## Crystals of space group P4/mmm that contain oxygen: density of states near the Fermi level, degree of spin polarisation near the Fermi level and maximum atomic spin moment

Below you will find 10 crystals of space group P4/mmm that contain oxygen with their density of states near the Fermi level, degree of spin polarisation near the Fermi level and maximum atomic spin moment, all of them computed with PBEsol in VASP 6.6.1.

| crystal | DOS within 0.2 eV of the Fermi level (states/eV per atom) | degree of spin polarisation (%) | max. spin moment of an atom (μB) |
|---|---|---|---|
| TiTaPb2O6 | 0.29 | 16.06 | 0.341 |
| LaRu2BiO6 | 0.80 | 24.00 | 0.354 |
| CrSO6 | 0.53 | 2.13 | 0.565 |
| ZrCo2PbO6 | 0.48 | 25.64 | 0.193 |
| Nd2FeIrO6 | 1.87 | 59.10 | 3.096 |
| CoRuBi2O6 | 0.71 | 41.25 | 1.831 |
| SrCoNO2 | 0.74 | 38.58 | 0.386 |
| Nd2HgGeO6 | 1.24 | 97.21 | 3.153 |
| HfVCu2O4 | 0.35 | 35.74 | 2.084 |
| PrBi2BrO4 | 1.04 | 97.16 | 1.749 |

- The degree of spin polarisation near the Fermi level ranges from 2.13 % for CrSO6 to 97.21 % for Nd2HgGeO6.
- As a rule, a higher degree of spin polarisation near the Fermi level goes with a higher density of states near the Fermi level in this table, with some exceptions.
- CoRuBi2O6 and LaRu2BiO6 go against this. The degree of spin polarisation near the Fermi level of CoRuBi2O6 is higher (41.25 % against 24.00 %), but its density of states near the Fermi level is lower than that of LaRu2BiO6 (0.71 states/eV per atom against 0.80 states/eV per atom).